This report covers 13 crystals that contain cadmium. Their Young's modulus and volume per atom were obtained from PET-OMAD-S calculations carried out with UPET 0.3.1.

| crystal | Young's modulus (GPa) | volume per atom (Å³) |
|---|---|---|
| Ti2CdSi (I4/mmm) | 135.82 | 15.9 |
| Zn3CdTeSe3 (R3m) | 61.38 | 25.1 |
| Mg3Cd5Te8 (Cm) | 31.28 | 33.9 |
| MgZnCd4Te4Se2 (P3m1) | 39.83 | 30.8 |
| MgCd2Se2S (Imm2) | 39.80 | 26.2 |
| CdHg2Te3 (I-4m2) | 27.67 | 34.5 |
| Zn6Cd2SeS7 (P3m1) | 71.41 | 20.9 |
| Zn3CdTe2Se2 (Pm) | 56.44 | 26.6 |
| Cd2Pb3Te5 (C2/m) | 48.93 | 30.6 |
| Mg3Cd5Hg2Se8S2 (Pm) | 37.83 | 26.9 |
| HgCdTe2 (R3m) | 28.89 | 34.4 |
| BaCd3F8 (Pm-3m) | 55.54 | 14.5 |
| CdHg2S3 (I-4m2) | 41.65 | 25.1 |

CdHg2Te3 has the largest volume per atom in the table, at 34.5 Å³, and BaCd3F8 has the smallest volume per atom, at 14.5 Å³. There is a tendency in the table: a larger volume per atom mostly comes with a lower Young's modulus. The tendency does not hold for Cd2Pb3Te5 and MgCd2Se2S. The volume per atom of Cd2Pb3Te5 is larger, 30.6 Å³ compared with 26.2 Å³, but its Young's modulus, 48.93 GPa, is higher than that of MgCd2Se2S, 39.80 GPa. The mean volume per atom is 30.8 Å³ among the 7 crystals that contain tellurium and 21.6 Å³ among the rest.

Bear in mind that these calculations say nothing about whether every crystal here can be made, and some are known only on paper.